Table of mean nearest-neighbour distance, minimum direct gap and formation energy, calculated with r2SCAN in VASP, covering 14 crystals that contain silicon.

| crystal | structure | mean nearest-neighbour distance (Å) | minimum direct gap (eV) | formation energy (eV/atom) |
|---|---|---|---|---|
| SiGeSnTe6 | Cc | 2.622 | 0.7 | -0.030 |
| SiGe2 | Imma | 2.409 | 0.6 | 0.012 |
| Si9Ge7 | P3m1 | 2.390 | 0.6 | 0.028 |
| HfSiS4 | I4_1/amd | 2.201 | 2.3 | -1.170 |
| ZrSi2C3 | I-4m2 | 1.958 | 0.6 | -0.129 |
| HfZn2SiO6 | P2_1/c | 1.867 | 4.1 | -2.607 |
| Mg4SiSnO8 | P3m1 | 1.857 | 3.7 | -2.684 |
| SrSi6N8 | Imm2 | 1.776 | 4.1 | -1.344 |
| Mg2TiSiO6 | Cm | 1.775 | 4.2 | -3.107 |
| In2SiGeO7 | Cm | 1.757 | 3.2 | -2.199 |
| Mg2SiO4 | Pnma | 1.754 | 5.7 | -3.128 |
| ZrSiO4 | P-6m2 | 1.700 | 5.4 | -3.242 |
| ScNbSi2O8 | I-4m2 | 1.698 | 3.5 | -3.189 |
| SiO2 | P3_221 | 1.612 | 6.9 | -3.058 |

- Range of formation energy: from -3.242 eV/atom for ZrSiO4 up to 0.028 eV/atom for Si9Ge7.
- Where the mean nearest-neighbour distance is larger, the formation energy tends to be higher as well.
- SiGeSnTe6 goes against this: its mean nearest-neighbour distance is larger than that of Si9Ge7 (2.622 Å against 2.390 Å), yet its formation energy of -0.030 eV/atom is lower than the 0.028 eV/atom of Si9Ge7.
- Taking only the 8 crystals that contain oxygen gives a mean formation energy of -2.902 eV/atom. All other entries give -0.439 eV/atom.
- Matching mean nearest-neighbour distance does not mean matching formation energy here. SrSi6N8 (1.776 Å) has a formation energy of -1.344 eV/atom, Mg2SiO4 (1.754 Å) one of -3.128 eV/atom.

Bear in mind that some of these crystals exist only on paper. Calculations like these do not show whether they can be made.